Below are the volume per atom, longitudinal speed of sound and shear modulus of 14 crystals that contain lead. Each value was computed with PET-MAD-S 1.6 in UPET.

<table>
<tr><th>crystal</th><th>structure</th><th>volume per atom (Å³)</th><th>longitudinal speed of sound (km/s)</th><th>shear modulus (GPa)</th></tr>
<tr><td>TlPbI3</td><td>Pnma</td><td>41.73</td><td>2.00</td><td>7</td></tr>
<tr><td>Ba3Al2Pb2</td><td>Immm</td><td>36.93</td><td>3.15</td><td>20</td></tr>
<tr><td>Cd2Pb2Sb3P</td><td>C2</td><td>33.78</td><td>3.13</td><td>16</td></tr>
<tr><td>Pb4CI4</td><td>I4/mmm</td><td>31.97</td><td>2.43</td><td>9</td></tr>
<tr><td>SnPb6Se7</td><td>R-3m</td><td>29.32</td><td>3.16</td><td>22</td></tr>
<tr><td>Ge4Sn2Pb3C</td><td>R3m</td><td>28.19</td><td>3.50</td><td>23</td></tr>
<tr><td>MgSnPbSe3</td><td>P3m1</td><td>25.84</td><td>3.77</td><td>27</td></tr>
<tr><td>Ge2PbS3</td><td>P-3m1</td><td>22.22</td><td>4.42</td><td>36</td></tr>
<tr><td>Cs2SrPbF6</td><td>Fm-3m</td><td>22.07</td><td>3.68</td><td>19</td></tr>
<tr><td>OsPb</td><td>P2_13</td><td>18.94</td><td>3.25</td><td>40</td></tr>
<tr><td>SnPbF4</td><td>P4/mmm</td><td>16.85</td><td>4.01</td><td>22</td></tr>
<tr><td>Sr3PbF8</td><td>Cmmm</td><td>16.49</td><td>4.77</td><td>33</td></tr>
<tr><td>Si5PbC6</td><td>P3m1</td><td>11.60</td><td>8.55</td><td>137</td></tr>
<tr><td>SiGePb2O8</td><td>C2/m</td><td>11.19</td><td>6.19</td><td>81</td></tr>
</table>

Si5PbC6 has the highest shear modulus in the table (137 GPa). The lowest shear modulus is found for TlPbI3 (7 GPa). There is a general tendency for the shear modulus to be higher where the longitudinal speed of sound is higher. SnPbF4 and OsPb run against this tendency. Although the longitudinal speed of sound of SnPbF4 is higher, 4.01 km/s as against 3.25 km/s, its shear modulus (22 GPa) is lower than that of OsPb (40 GPa).